## Table of calculated surface energy and mean nearest-neighbour distance: films that contain germanium

The table below lists the surface energy and mean nearest-neighbour distance of 15 films that contain germanium. All values were calculated with PET-MAD-S 1.6 in UPET.

| crystal | crystal structure | film | surface energy (J/m²) | mean nearest-neighbour distance (Å) |
|---|---|---|---|---|
| K2GeF6(10-10) | P-3m1 | 9.7 Å | 0.3 | 2.0082 |
| W2MoSi5Ge(010) | Cm | 9.1 Å | 2.1 | 2.5385 |
| Cr3GeN(100) | P-42_1m | 5.3 Å | 2.1 | 1.9771 |
| VMoGe4(100) | P2_1/m | 18.9 Å | 1.8 | 2.5588 |
| YPdGe(110) | half-Heusler | 6.8 Å | 1.2 | 2.6491 |
| BeGeAs2(11-20) | P3m1 | 9.5 Å | 0.7 | 2.2818 |
| Zr2SiGe(100) | Pmn2_1 | 3.8 Å | 1.7 | 2.6086 |
| Ta3Si5Ge(001) | C2 | 19.8 Å | 2.3 | 2.5678 |
| Si3GeC2(100) | I-4m2 | 6.5 Å | 1.5 | 1.9229 |
| Ge2SiN4(010) | P2_1/m | 7.6 Å | 2.5 | 1.7335 |
| Si3Ge2C(100) | Imm2 | 9.0 Å | 1.1 | 2.0386 |
| ZrPtGe2(100) | Pmn2_1 | 8.2 Å | 1.4 | 2.5820 |
| GeAs(100) | I4mm | 13.1 Å | 0.6 | 2.4949 |
| Li2CuGe(110) | F-43m | 8.5 Å | 1.0 | 2.4537 |
| TiTaSiGe(100) | Pmn2_1 | 7.0 Å | 1.8 | 2.4973 |

There is no clear connection between the mean nearest-neighbour distance and the surface energy of these crystals.